The mean nearest-neighbour distance, shear modulus and elastic constant C44 of crystals of four elements as calculated

Listed here are the mean nearest-neighbour distance, shear modulus and elastic constant C44 of 9 crystals of four elements, each value calculated with MACE-MPA-0 in MACE.

```
crystal,mean nearest-neighbour distance (Å),shear modulus (GPa),C44 (GPa)
Ti3V3Si2Ge (P-62m),2.52,79,107
BaSc2SnO6 (R3),2.14,58,46
MgZr2P3Cl (P4/mmm),2.59,56,35
LuScIn2O6 (P-3m1),2.14,56,66
Hf2InFe4As (R-3m),2.53,56,45
InFeNiO4 (R3m),2.03,50,67
MnFePdSi (F-43m),2.54,49,76
Sr2Au2AsP (P-6m2),2.81,32,28
AlIn2TlSb4 (P-4m2),2.81,17,22
```

The elastic constant C44 of Ti3V3Si2Ge is 107 GPa and that of Hf2InFe4As is 45 GPa, although the mean nearest-neighbour distance of the two hardly differs (2.52 Å and 2.53 Å). Where the mean nearest-neighbour distance is larger, the elastic constant C44 tends to be lower. The tendency does not hold for MnFePdSi and BaSc2SnO6. The mean nearest-neighbour distance of MnFePdSi is larger (2.54 Å against 2.14 Å), but its elastic constant C44 (76 GPa) is higher than that of BaSc2SnO6 (46 GPa).